**Calculated density and lattice parameter a for crystals of space group F-43m that contain bismuth**

This table holds calculated density and lattice parameter a for 14 crystals of space group F-43m that contain bismuth. The method was PBE, and the program VASP 6.6.1.

| crystal | density (g/cm³) | a (Å) |
|---|---|---|
| Ca4BeBi | 3.04 | 9.39 |
| Li5BiS | 2.33 | 9.23 |
| BiTe5 | 7.73 | 8.99 |
| BiSb4O | 7.17 | 8.70 |
| AuBiCl4 | 6.50 | 8.24 |
| SrAl4Bi | 4.89 | 8.19 |
| Zn5BiO | 6.80 | 8.14 |
| GaBiP4 | 5.12 | 8.05 |
| BiSbS4 | 6.43 | 7.80 |
| CaCu4Bi | 8.06 | 7.46 |
| CdBiO4 | 8.43 | 6.72 |
| FeBiO4 | 7.72 | 6.56 |
| BiO5 | 7.58 | 6.33 |
| ReBiH4 | 10.79 | 6.27 |

Of all entries, Ca4BeBi has the largest lattice parameter a (9.39 Å) and ReBiH4 the smallest (6.27 Å). A larger lattice parameter a mostly goes together with a lower density in this table. An exception is found in BiTe5 and BiSbS4: the lattice parameter a of BiTe5 is larger (8.99 Å against 7.80 Å), but its density of 7.73 g/cm³ is higher than the 6.43 g/cm³ of BiSbS4. Likewise, BiSb4O has the larger lattice parameter a when compared with GaBiP4, with 8.70 Å against 8.05 Å. Its density is nevertheless higher: 7.17 g/cm³ for BiSb4O and 5.12 g/cm³ for GaBiP4.